**Calculated band gap and ionisation energy of sheets that contain germanium**

We calculated the band gap and ionisation energy of 20 sheets that contain germanium. The calculations used HSE06@PBE and were run in GPAW. Before these calculations, the structures had been relaxed with rev-vdW-DF2.

```
crystal              form  band gap (eV)  ionisation energy (eV)
TlGeF3           2 layers           4.39                     6.6
GeSnO2       single layer           2.56                     6.2
GeSiO3           2 layers           4.22                     6.1
GeSn3O4      single layer           3.76                     6.1
GeSnPCl          2 layers           1.42                     5.8
Ge2PBr           2 layers           1.63                     5.7
Ge2BrN           2 layers           1.35                     5.5
Ge2Sb2Se5    single layer           0.88                     5.4
GeBi2Te4     single layer           1.40                     5.4
GeC              3 layers           2.23                     5.3
GePbO2       single layer           3.27                     5.3
Ge2Bi3SbTe8  single layer           1.34                     5.3
GeSnBi4Te8   single layer           1.04                     5.1
GeSnSe2          4 layers           1.01                     4.9
GeTe         single layer           0.49                     4.9
GeSnSb4Te8   single layer           0.87                     4.9
GeBiSbTe4        2 layers           0.78                     4.8
GeSnTe2      single layer           1.06                     4.6
Ge4TeSe3         2 layers           0.97                     4.4
Ge2TeSe      single layer           0.90                     4.4
```

Crystals with a larger band gap mostly have a higher ionisation energy as well. An exception to the trend: GeSnTe2 has a larger band gap than Ge2Sb2Se5 (1.06 eV against 0.88 eV), but a lower ionisation energy (4.6 eV against 5.4 eV). The band gap is largest for TlGeF3 (4.39 eV) and smallest for GeTe (0.49 eV). The 4 crystals that contain oxygen have a mean band gap of 3.45 eV. The others have a mean of 1.36 eV.